Below are 10 crystals of two elements with their Young's modulus and heat capacity at 300 K, each calculated with PET-OMAD-S using UPET.

| crystal | structure | Young's modulus (GPa) | isobaric heat capacity at 300 K (J/(K·mol of atoms)) |
|---|---|---|---|
| ZnTe | zinc blende | 60.8 | 24.18 |
| Al2O3 | C2/m | 260.9 | 16.30 |
| GaN | P4_2/mnm | 214.7 | 18.09 |
| Ni4Mo | I4/m | 245.9 | 23.40 |
| Ca2Si | antifluorite | 58.4 | 24.14 |
| CrW3 | Fm-3m | 282.4 | 23.68 |
| SiC | zinc blende | 406.8 | 13.72 |
| NiS | NiAs type | 56.1 | 24.55 |
| TaW7 | Im-3m | 296.0 | 23.99 |
| Hg2Ir | P4/mmm | 133.4 | 24.66 |

The Young's modulus ranges from 56.1 GPa for NiS to 406.8 GPa for SiC. Crystals with a higher Young's modulus mostly have a lower heat capacity at 300 K. TaW7 runs against this: its Young's modulus is higher than that of GaN (296.0 GPa against 214.7 GPa), but its heat capacity at 300 K is higher (23.99 J/(K·mol of atoms) against 18.09 J/(K·mol of atoms)). The tendency also fails for Hg2Ir and Ca2Si. Although the Young's modulus of Hg2Ir is higher (133.4 GPa against 58.4 GPa), its heat capacity at 300 K is higher (24.66 J/(K·mol of atoms) against 24.14 J/(K·mol of atoms) for Ca2Si).